This table covers 8 crystals that contain oxygen. The columns give longitudinal speed of sound, transverse speed of sound and Poisson's ratio, calculated with MACE-MPA-0 in MACE 0.3.16. The mean atomic mass comes from the formula, not from the calculations.

```
crystal,structure,mean atomic mass (u),longitudinal speed of sound (km/s),transverse speed of sound (km/s),Poisson's ratio
Hf2SiGeO8,Cmm2,49,6.91,3.930,0.2614
Ba3Zr2PbO9,P-3m1,63,5.86,3.287,0.2702
Ba2SnO4,Pbam,65,4.54,2.411,0.3038
BaSrRu2O6,Amm2,52,5.90,3.116,0.3069
Gd4BiSbO4,Pmmn,102,3.78,1.994,0.3079
LaSmCuO4,I4mm,60,5.39,2.816,0.3121
In3BiO6,R3,65,5.10,2.567,0.3304
LaRu2BiO6,R3,65,4.70,2.135,0.3699
```

A higher longitudinal speed of sound mostly goes with a higher transverse speed of sound. BaSrRu2O6 and Ba3Zr2PbO9 break the trend. The longitudinal speed of sound is higher for BaSrRu2O6 (5.90 km/s) than for Ba3Zr2PbO9 (5.86 km/s). The transverse speed of sound is lower for BaSrRu2O6 (3.116 km/s) than for Ba3Zr2PbO9 (3.287 km/s).